**Mean nearest-neighbour distance, bulk modulus, longitudinal speed of sound and shear modulus of crystals of space group P-6m2**

With EAM in LAMMPS, the mean nearest-neighbour distance, bulk modulus, longitudinal speed of sound and shear modulus were calculated for 17 crystals of space group P-6m2. The results are listed in the table.

```
crystal   mean nearest-neighbour distance (Å)  bulk modulus (GPa)  longitudinal speed of sound (km/s)  shear modulus (GPa)
Fe2Pd                                   2.596              137.31                                 4.6                   43
Co2NiPd                                 2.514              172.80                                 5.1                   61
Fe2CoNi                                 2.513              148.02                                 5.0                   46
Ag3Pd                                   2.828              112.77                                 3.8                   35
FeNi2                                   2.500              142.23                                 5.0                   54
CoAg3                                   2.721              120.37                                 4.2                   41
Co6NiAg                                 2.525              164.42                                 5.1                   55
MgAl7                                   2.848               84.23                                 6.5                   16
AlAg                                    2.856               92.74                                 4.4                   27
Co6NiPt                                 2.501              196.54                                 5.1                   66
Co3Pd                                   2.517              177.72                                 5.1                   57
FeCo2Ni                                 2.505              165.82                                 5.3                   57
CoNi2Pd                                 2.516              152.47                                 4.8                   54
Co5Cu3                                  2.511              154.44                                 5.1                   58
CoNi4Pd5                                2.651              156.74                                 4.6                   47
CoCuAg2                                 2.719              129.95                                 4.3                   39
Co2CuAg                                 2.559              140.69                                 4.7                   44
```

When the crystals are compared, a higher bulk modulus is usually matched by a higher shear modulus. Against this tendency, the shear modulus of Co6NiAg (55 GPa) is lower than that of Co5Cu3 (58 GPa), although Co6NiAg has a higher bulk modulus (164.42 GPa against 154.44 GPa). The bulk modulus ranges from 84.23 GPa for MgAl7 to 196.54 GPa for Co6NiPt. A mean bulk modulus of 156.66 GPa is obtained for the 12 crystals that contain cobalt. The remaining crystals give 113.86 GPa.